**Crystals of space group Pm that contain germanium: formation energy, mean nearest-neighbour distance and density**

Calculations with LDA in VASP were carried out for 14 crystals of space group Pm that contain germanium. The table gives the resulting formation energy, mean nearest-neighbour distance and density. Unlike the other columns, the mean atomic mass is not obtained from the calculations but from the composition.

| crystal | mean atomic mass (u) | formation energy (eV/atom) | mean nearest-neighbour distance (Å) | density (g/cm³) |
|---|---|---|---|---|
| Pt4Si3Ge | 117.15 | -0.67 | 2.421 | 12.919 |
| PdPt3Ge4 | 122.77 | -0.52 | 2.476 | 12.812 |
| NiPt7Si6Ge2 | 108.63 | -0.65 | 2.387 | 12.272 |
| NiPdPt2Ge4 | 105.72 | -0.48 | 2.430 | 11.575 |
| PdIrSiGe | 99.84 | -0.58 | 2.427 | 11.228 |
| Ni2PdIrGe4 | 88.32 | -0.41 | 2.368 | 10.381 |
| Pd4Si3Ge | 72.82 | -0.60 | 2.425 | 8.265 |
| SiGePb2O8 | 53.59 | -1.75 | 1.917 | 8.107 |
| CoNiSiGe | 54.59 | -0.51 | 2.266 | 7.558 |
| Ni4Si3Ge | 48.96 | -0.55 | 2.261 | 6.835 |
| GeSnTe2S2 | 85.11 | -0.17 | 2.657 | 5.825 |
| Ge8Sn3C | 79.10 | 0.25 | 2.332 | 5.779 |
| Si2Ge4SnPb | 84.07 | 0.17 | 2.461 | 5.556 |
| SiGeSn2 | 84.53 | 0.11 | 2.520 | 5.152 |

Crystals with a higher density tend to have a higher mean atomic mass as well. Comparing SiGePb2O8 with SiGeSn2 gives a counterexample. The density is higher for SiGePb2O8 (8.107 g/cm³ against 5.152 g/cm³), while the mean atomic mass is lower (53.59 u against 84.53 u). The lower density of SiGeSn2 despite its heavier atoms is explained by its volume per atom, which is 27.2 Å³, compared with 11.0 Å³ for SiGePb2O8. Taking the 4 crystals that contain platinum as a group gives a mean density of 12.395 g/cm³, compared with 7.469 g/cm³ for the rest of the table.